# Mean nearest-neighbour distance, minimum direct gap and formation energy for crystals that contain gallium

The following 13 crystals that contain gallium are listed with their mean nearest-neighbour distance, minimum direct gap and formation energy, as calculated in Quantum ESPRESSO 7.5 with rev-vdW-DF2. The column of mean atomic mass follows directly from each formula.

| crystal | structure | mean nearest-neighbour distance (Å) | mean atomic mass (u) | minimum direct gap (eV) | formation energy (eV/atom) |
|---|---|---|---|---|---|
| GaB5P3N3 | P-6m2 | 1.754 | 21.56 | 0.636 | 0.1398 |
| GaB3As2N2 | Pmm2 | 1.639 | 35.00 | 1.026 | 0.1369 |
| GaP | P-6m2 | 2.264 | 50.35 | 0.738 | 0.0442 |
| Ga3AsSeS2 | Cm | 2.507 | 61.03 | 0.422 | −0.2210 |
| GaBAsN | Amm2 | 1.685 | 42.37 | 1.447 | −0.2391 |
| Ga5InTe6 | Cm | 2.604 | 102.42 | 0.592 | −0.3150 |
| Ga2TeSe | P-3m1 | 2.517 | 86.50 | 0.375 | −0.4417 |
| Ga4TeSe3 | P3m1 | 2.492 | 80.43 | 0.346 | −0.4798 |
| Ga3In5Se8 | P3m1 | 2.603 | 88.44 | 0.153 | −0.4950 |
| GaIn3Se2S2 | Pm | 2.516 | 79.53 | 0.418 | −0.5520 |
| GaInSeS | P6_3mc | 2.515 | 73.89 | 0.649 | −0.5750 |
| GaBN2 | P-62m | 1.566 | 27.14 | 2.422 | −0.5875 |
| Ga3In5S8 | P3m1 | 2.475 | 64.98 | 0.653 | −0.6242 |

Ga5InTe6 has the largest mean nearest-neighbour distance in the table (2.604 Å), GaBN2 the smallest (1.566 Å). As a tendency, mean atomic mass is higher in crystals whose mean nearest-neighbour distance is larger.

GaB5P3N3 and GaB3As2N2 depart from this. The mean nearest-neighbour distance of GaB5P3N3 is larger (1.754 Å against 1.639 Å), but its mean atomic mass is lower (21.56 u against 35.00 u). Compared with Ga4TeSe3, GaInSeS too has the larger mean nearest-neighbour distance (2.515 Å against 2.492 Å) but a mean atomic mass that is lower (73.89 u against 80.43 u).